For this report, 7 crystals that contain aluminium were studied. Their band gaps, as calculated with mBJ in VASP, are shown in the table. For the relaxation of the crystal structures, PBEsol was used, a different method from the one behind these values. It should be said that the mean atomic mass is taken from the formula and not from the calculations.

```
crystal	structure	mean atomic mass (u)	band gap (eV)
AlPO4	I-4	20	9.091
ScAlO3	C2/m	24	5.546
LaAlO3	P2_1/m	43	5.160
Al4GaBN6	P3m1	23	4.477
InAlN2	Cm	42	2.090
Al2InBN4	P3m1	29	1.850
Y6ScAlN8	C2/m	45	1.128
```

On the whole, the band gap tends to be smaller where the mean atomic mass is higher. LaAlO3 and Al2InBN4 go against this tendency. LaAlO3 has the higher mean atomic mass of the two (43 u against 29 u), but its band gap (5.160 eV) is larger than that of Al2InBN4 (1.850 eV). Among these crystals, the band gap is largest for AlPO4 (9.091 eV) and smallest for Y6ScAlN8 (1.128 eV).